Calculations with FLEUR at the LDA level furnish the band gaps of the 11 crystals of space group P6_3/mmc collected in the following table. Structural relaxation had been carried out in advance with r2SCAN+rVV10. Unlike the other columns, the mean atomic mass is fixed by the formula alone and was not calculated.

| crystal | band gap (eV) | mean atomic mass (u) |
|---|---|---|
| WO2 | 1.03 | 71.9 |
| SiC | 0.99 | 20.0 |
| WSe2 | 0.97 | 113.9 |
| WS2 | 0.96 | 82.7 |
| WTe2 | 0.85 | 146.3 |
| MoSe2 | 0.83 | 84.6 |
| ReTe2 | 0.00 | 147.1 |
| C | 0.00 | 12.0 |
| VTe2 | 0.00 | 102.0 |
| VSe2 | 0.00 | 69.6 |
| VS2 | 0.00 | 38.4 |

No evident connection between the band gap and the mean atomic mass emerges from these values. For the other crystals the mean band gap is 0.70 eV, while for the 3 that contain vanadium it is 0.00 eV. Down the group, the band gap follows no single direction: WO2 1.03 eV, WS2 0.96 eV, WSe2 0.97 eV, WTe2 0.85 eV.